# Substitution energy, change in volume per atom and maximum gap near the Fermi level for a set of point defects in crystals that contain boron

For 12 point defects in crystals that contain boron, we calculated substitution energy, change in volume per atom and maximum gap near the Fermi level with PBE, using VASP. The results are given in the following table.

```
crystal   crystal structure                                                              defect  substitution energy (eV)  change in volume (%)  max. gap near the Fermi level (eV)
AlBO3                  R-3c                                          Hg-doped, cell of 40 atoms                       9.2                 5.795                               4.150
AlBN2                  P3m1                                          Pb-doped, cell of 36 atoms                       8.8                 4.530                               1.975
AlBAs2                  R3m                                          Ge-doped, cell of 28 atoms                      -0.4                 4.174                               0.204
B2PN                     Cm                                           O-doped, cell of 24 atoms                      -0.4                 3.886                               0.570
Ga2BP3                   Pm                                          In-doped, cell of 24 atoms                       1.2                 2.442                               0.644
ScBO3                  R-3c                                          Ge-doped, cell of 40 atoms                       4.7                 2.298                               2.416
CaPtB2O6                R-3                                          In-doped, cell of 40 atoms                      -2.1                 1.679                               2.196
BN                 wurtzite                                           O-doped, cell of 36 atoms                       3.1                 0.695                               5.074
GaBP2                   R3m  Zn-doped, +1% biaxial strain in the (0001) plane, cell of 28 atoms                       0.6                 0.443                               0.632
BP                 wurtzite                                          Si-doped, cell of 36 atoms                       1.6                 0.322                               0.879
GaB2P3                I-4m2                                           S-doped, cell of 30 atoms                       0.9                -0.038                               0.477
MgTiB2O6                R-3                                          Al-doped, cell of 40 atoms                       2.5                -1.056                               2.737
```

There is a general tendency for the substitution energy to be higher in crystals whose maximum gap near the Fermi level is larger. Against this trend, In-doped CaPtB2O6 has a larger maximum gap near the Fermi level than S-doped GaB2P3 (2.196 eV versus 0.477 eV), and still the substitution energy of In-doped CaPtB2O6 is lower: -2.1 eV against 0.9 eV. At the upper end of the substitution energy column stands Hg-doped AlBO3 with 9.2 eV. At the lower end stands In-doped CaPtB2O6 with -2.1 eV. Defect energies here refer to neutral defects and to exchange of atoms with the pure elements.